# Data brief: minimum optical phonon frequency, minimum direct gap and density of crystals that contain mercury

The minimum optical phonon frequency, minimum direct gap and density of 6 crystals that contain mercury were computed at the PBE+D3(BJ) level with Quantum ESPRESSO. The table below gives the results.

```
crystal      structure  min. optical phonon at Γ (cm⁻¹)  minimum direct gap (eV)  density (g/cm³)
Cs2HgTe        Heusler                            33.54                      2.0             5.61
HgH4C4N2Cl2       C2/m                            56.68                      2.4             3.40
HgF2          fluorite                           177.17                      0.8             8.96
Cs2HgSe        Heusler                            41.06                      1.9             5.79
HgPbSe2            R3m                            17.49                      0.7             7.37
CdHgI4            C2/m                            28.22                      1.2             6.32
```

- The density was highest for HgF2, with 8.96 g/cm³, and lowest for HgH4C4N2Cl2, with 3.40 g/cm³.
- The minimum direct gap mostly fell as the density rose across the table.
- Against this, HgF2 had a higher density than HgPbSe2 (8.96 g/cm³ and 7.37 g/cm³), while its minimum direct gap was larger (0.8 eV and 0.7 eV).